The table lists ionisation energy and mean nearest-neighbour distance for 15 films with (010) faces that contain arsenic. All values were calculated with r2SCAN in VASP.

```
crystal           crystal structure    film  ionisation energy (eV)  mean nearest-neighbour distance (Å)
Al4GaAsP4(010)                   Cm   3.9 Å                    6.13                               2.2931
Al5SbAs3P(010)                   Cm   4.1 Å                    5.89                               2.3742
Al3AsP2(010)                   Imm2  11.8 Å                    5.74                               2.3549
Al2GaAsP2(010)                 Imm2   7.8 Å                    5.71                               2.3502
In4AsP3(010)                     Cm   8.4 Å                    5.53                               2.5316
AlGa3As3P(010)                   Cm   6.0 Å                    5.45                               2.3936
Ga2InAs3(010)                Cmc2_1   3.5 Å                    5.43                               2.4368
Al2GaAs3(010)                  Imm2  18.3 Å                    5.42                               2.4447
Al4Sb2AsP(010)                   Cm   8.3 Å                    5.36                               2.4503
AlGaInAs3(010)                 Imm2   6.2 Å                    5.24                               2.4901
Ga6As5P(010)                     Cm  11.9 Å                    5.20                               2.4040
AlIn2As3(010)                  Imm2  18.9 Å                    5.19                               2.5200
GaIn3Sb2As2(010)                 Cm   4.4 Å                    5.17                               2.5657
Ga3Sb2As(010)                  Imm2  19.0 Å                    4.74                               2.5231
GaIn2SbAs2(010)                Imm2  19.3 Å                    4.74                               2.5568
```

At the top of the mean nearest-neighbour distance range is GaIn3Sb2As2(010), with 2.5657 Å. At the bottom is Al4GaAsP4(010), with 2.2931 Å. The mean nearest-neighbour distance and the ionisation energy tend to move in opposite directions. Crystals with a larger mean nearest-neighbour distance mostly have a lower ionisation energy. In4AsP3(010) goes against this trend. Its mean nearest-neighbour distance is larger than that of Ga6As5P(010), 2.5316 Å against 2.4040 Å. Yet its ionisation energy is higher, 5.53 eV against 5.20 eV.